For 15 films with (110) faces, the band gap and electron affinity were calculated with PBEsol, using SIESTA, and are listed in the table.

| crystal | crystal structure | film | band gap (eV) | electron affinity (eV) |
|---|---|---|---|---|
| GaInTl2Se4(110) | P2/m | 17.0 Å | 0.3 | 4.4 |
| ScPdSb(110) | half-Heusler | 4.4 Å | 0.6 | 3.3 |
| GeSn(110) | zinc blende | 10.8 Å, H-capped | 0.6 | 3.8 |
| MgZnO2(110) | P4/mmm | 6.3 Å | 1.4 | 3.0 |
| CuCl(110) | zinc blende | 7.5 Å | 1.6 | 4.0 |
| GaAs(110) | zinc blende | 4.0 Å | 1.6 | 3.5 |
| SnC(110) | zinc blende | 10.8 Å, H-capped | 1.7 | 2.7 |
| Mg5Zn5Te6Se4(110) | – | 11 Å, Se at the surface | 1.9 | 3.7 |
| SiC(110) | zinc blende | 9.2 Å, H-capped | 1.9 | 3.2 |
| ZnTe(110) | zinc blende | 10.7 Å | 2.0 | 3.2 |
| ZnSe(110) | zinc blende | 6.1 Å | 2.2 | 3.4 |
| Cs2PtH2Br4(110) | – | 8 Å, H at the surface | 2.4 | 2.9 |
| CsTlICl(110) | P4mm | 10.2 Å | 2.8 | 1.9 |
| C(110) | diamond | 3.8 Å, H-capped | 3.6 | 0.3 |
| Na2ClF(110) | P4/mmm | 5.3 Å | 5.5 | 1.3 |

As a rule, the band gap is smaller where the electron affinity is larger, though the trend is not strict. For Mg5Zn5Te6Se4(110) and MgZnO2(110), the relation is reversed. The electron affinity of Mg5Zn5Te6Se4(110) is larger (3.7 eV against 3.0 eV), but its band gap is larger (1.9 eV against 1.4 eV). A further case is ZnSe(110) compared with SnC(110). Although ZnSe(110) has the larger electron affinity (3.4 eV versus 2.7 eV), its band gap is larger, at 2.2 eV versus 1.7 eV. Of the crystals listed, 3 contain carbon. Their mean electron affinity is 2.1 eV, compared with 3.2 eV for the others.